## Computed mean nearest-neighbour distance, maximum zone-centre phonon frequency without LO shift, density and minimum optical phonon frequency in crystals that contain oxygen

All mean nearest-neighbour distance, maximum zone-centre phonon frequency without LO shift, density and minimum optical phonon frequency values in the following table come from PET-OMAD-S calculations in UPET. The table covers 18 crystals that contain oxygen.

| crystal | structure | mean nearest-neighbour distance (Å) | max. phonon at Γ, no LO shift (cm⁻¹) | density (g/cm³) | min. optical phonon at Γ (cm⁻¹) |
|---|---|---|---|---|---|
| HfWO4 | Pmmm | 2.02 | 792 | 10.009 | 42 |
| SrW2O6 | P-31m | 2.03 | 635 | 7.285 | -123 |
| HfSiO4 | I4_1/amd | 1.71 | 1001 | 6.988 | 146 |
| GaInO3 | R3c | 1.98 | 626 | 6.984 | 133 |
| In6MoO12 | R-3 | 2.02 | 764 | 6.924 | 66 |
| Ta2NbBiO10 | Pm | 1.92 | 865 | 6.742 | -42 |
| Ba2NbInO6 | P4/mmm | 2.18 | 717 | 6.715 | -179 |
| Ga3InO6 | R3 | 1.96 | 644 | 6.691 | 137 |
| HfTiO4 | I-4m2 | 1.98 | 672 | 6.397 | -90 |
| LaZnPO | P4/nmm | 2.42 | 406 | 5.964 | 44 |
| TaVAl2O8 | P2 | 1.84 | 839 | 5.952 | 134 |
| RuSiO4 | Cmmm | 1.81 | 865 | 5.870 | 86 |
| TiCoCuO4 | Imma | 1.94 | 618 | 5.660 | -57 |
| BaO | P6_3/mmc | 2.60 | 264 | 5.220 | 73 |
| CrSnO5 | Pm | 1.79 | 956 | 4.842 | -351 |
| Ca3CdO4 | Cmmm | 2.36 | 457 | 4.615 | 105 |
| MoTeO6 | P6/mmm | 1.92 | 921 | 4.354 | -308 |
| MgZnO2 | Cmmm | 1.95 | 584 | 4.078 | 67 |

A larger mean nearest-neighbour distance tends to come with a lower maximum zone-centre phonon frequency without LO shift here, although the pattern is not strict. Among the exceptions I count Ba2NbInO6 and MgZnO2. Here the crystal with the larger mean nearest-neighbour distance, Ba2NbInO6 (2.18 Å against 1.95 Å), has the higher maximum zone-centre phonon frequency without LO shift (717 cm⁻¹ against 584 cm⁻¹). With mean nearest-neighbour distance values of 1.92 Å and 1.95 Å, MoTeO6 and MgZnO2 are hard to tell apart by mean nearest-neighbour distance. Their maximum zone-centre phonon frequency without LO shift separates them clearly, 921 cm⁻¹ against 584 cm⁻¹. Imaginary phonon frequencies appear in the table as negative values. Whenever one turns up, we can conclude that the structure is not stable in this form.